# Table of density of states near the Fermi level and Fermi velocity for crystals that contain silicon

For 8 crystals that contain silicon, the table gives density of states near the Fermi level and Fermi velocity as calculated with revTPSS in VASP. The crystal structures come from an earlier relaxation with r2SCAN.

```
crystal          DOS within 0.2 eV of the Fermi level (states/eV per atom)  mean Fermi velocity (×10⁵ m/s)
SiGe (I-4m2)                                                         0.360                            13.1
ScSi (Cmcm)                                                          0.513                             4.3
ZrNbSiGe (Pmmm)                                                      0.572                             5.2
TaNbSi2 (R-3m)                                                       0.632                             5.0
HfNbSiC (R3m)                                                        0.732                             3.3
TaMoSiC (R3m)                                                        0.786                             3.8
NbVSi2 (R-3m)                                                        0.815                             3.9
NbMoSi2 (R-3m)                                                       0.879                             4.0
```

The Fermi velocity mostly falls as the density of states near the Fermi level rises: a higher density of states near the Fermi level tends to mean a lower Fermi velocity. Compare NbMoSi2 with HfNbSiC: density of states near the Fermi level 0.879 states/eV per atom against 0.732 states/eV per atom, Fermi velocity 4.0 ×10⁵ m/s against 3.3 ×10⁵ m/s. The density of states near the Fermi level of NbMoSi2 is higher, and still its Fermi velocity is higher. NbMoSi2 has the highest density of states near the Fermi level, 0.879 states/eV per atom, and SiGe the lowest, 0.360 states/eV per atom.